## Shear modulus, basal-plane phonon-limited electron mobility at 300 K and elastic constant C13 of crystals of space group I4/mmm that contain nitrogen

Here are 6 crystals of space group I4/mmm that contain nitrogen, with their shear modulus, basal-plane phonon-limited electron mobility at 300 K and elastic constant C13 as calculated with PBEsol using Quantum ESPRESSO 7.5. The mobility also draws on other calculations: HSE06 bands from VASP, and GGA electron–phonon couplings from Quantum ESPRESSO.

```
crystal  shear modulus (GPa)  basal-plane phonon-limited electron mobility at 300 K (cm²/(V s))  C13 (GPa)
Ca2BeN2                42.68                                                              152.9      42.32
Al2GaN3               199.20                                                              346.1     170.50
Sc2AlN3               166.97                                                              614.9     130.11
Sc3AlN4               165.97                                                              388.4     125.99
Sc2GaN3               145.60                                                              342.4     137.30
Sc2InN3               132.35                                                              468.7     123.72
```

By and large, the higher the shear modulus, the higher the elastic constant C13. Sc2AlN3 and Sc2GaN3 go against this tendency. Sc2AlN3 has the higher shear modulus (166.97 GPa against 145.60 GPa), yet its elastic constant C13 is lower than that of Sc2GaN3: 130.11 GPa compared with 137.30 GPa.